# Films with (110) faces: mean nearest-neighbour distance and surface energy

For 10 films with (110) faces, the table gives the mean nearest-neighbour distance and surface energy. These are calculated values, obtained with EAM in LAMMPS 22 Jul 2025.

| crystal | crystal structure | film | mean nearest-neighbour distance (Å) | surface energy (J/m²) |
|---|---|---|---|---|
| Co(110) | fcc | 6.2 Å | 2.42 | 2.7 |
| AlNi(110) | CsCl type | 6.1 Å | 2.43 | 1.9 |
| ZrTiCu2(110) | P4/mmm | 6.7 Å | 2.67 | 1.9 |
| Co2NiPd(110) | Pmmm | 6.2 Å | 2.51 | 1.7 |
| NiPd(110) | P4/mmm | 7.7 Å | 2.59 | 1.6 |
| NiAu(110) | P4/mmm | 4.2 Å | 2.56 | 1.3 |
| AuPd(110) | P4/mmm | 6.0 Å | 2.74 | 1.3 |
| Au(110) | fcc | 7.2 Å | 2.73 | 1.0 |
| Ag8Au(110) | I4/mmm | 12.2 Å | 2.84 | 0.9 |
| Ag(110) | fcc | 7.2 Å | 2.84 | 0.8 |

If we compare two crystals, the one with the larger mean nearest-neighbour distance will in most cases have the lower surface energy. ZrTiCu2(110) and NiAu(110) go against the tendency. Although the mean nearest-neighbour distance of ZrTiCu2(110) is larger (2.67 Å versus 2.56 Å), its surface energy is higher than that of NiAu(110) (1.9 J/m² versus 1.3 J/m²). The mean surface energy is 1.1 J/m² for the 4 crystals that contain gold and 1.8 J/m² for all the others.